Calculated distance to the site's neighbours, change in volume per atom and substitution energy of manganese-doped crystals that contain platinum

In this exercise we work with 8 manganese-doped crystals that contain platinum, whose distance to the site's neighbours, change in volume per atom and substitution energy were computed at the MACE-MPA-0 level in MACE.

```json
[
  {"crystal": "Ni3Pt2", "crystal structure": "C2/m", "defect": "Mn-doped, cell of 30 atoms", "mean distance to neighbours (Å)": 2.653, "change in volume (%)": 0.582, "substitution energy (eV)": -0.8},
  {"crystal": "FePt3", "crystal structure": "P4/mmm", "defect": "Mn-doped, cell of 32 atoms", "mean distance to neighbours (Å)": 2.782, "change in volume (%)": 0.273, "substitution energy (eV)": -0.6},
  {"crystal": "FeNiPt2", "crystal structure": "P4/mmm", "defect": "Mn-doped, cell of 32 atoms", "mean distance to neighbours (Å)": 2.712, "change in volume (%)": 0.316, "substitution energy (eV)": -0.4},
  {"crystal": "Cu3Pt", "crystal structure": "Cu3Au type", "defect": "Mn-doped, cell of 32 atoms", "mean distance to neighbours (Å)": 2.652, "change in volume (%)": 0.525, "substitution energy (eV)": -0.3},
  {"crystal": "PtTe", "crystal structure": "NiAs type", "defect": "Mn-doped, cell of 32 atoms", "mean distance to neighbours (Å)": 2.876, "change in volume (%)": 0.170, "substitution energy (eV)": 0.2},
  {"crystal": "Al3Cu2PtIr2", "crystal structure": "Cmm2", "defect": "Mn-doped, cell of 32 atoms", "mean distance to neighbours (Å)": 2.688, "change in volume (%)": -0.074, "substitution energy (eV)": 0.2},
  {"crystal": "Ni5Pt3Si8", "crystal structure": "Pm", "defect": "Mn-doped, cell of 32 atoms", "mean distance to neighbours (Å)": 2.549, "change in volume (%)": 0.043, "substitution energy (eV)": 0.3},
  {"crystal": "TiPt3", "crystal structure": "Cu3Au type", "defect": "Mn-doped, cell of 32 atoms", "mean distance to neighbours (Å)": 2.762, "change in volume (%)": -0.269, "substitution energy (eV)": 0.5}
]
```

If the rows are compared pairwise, the one with the higher substitution energy usually has the smaller change in volume per atom. Mn-doped Cu3Pt runs against this trend. Its substitution energy is higher than that of Mn-doped FePt3 (-0.3 eV against -0.6 eV), yet its change in volume per atom is larger (0.525 % against 0.273 %). At the top of the range stands Mn-doped TiPt3, with a substitution energy of 0.5 eV. At the bottom stands Mn-doped Ni3Pt2, with -0.8 eV.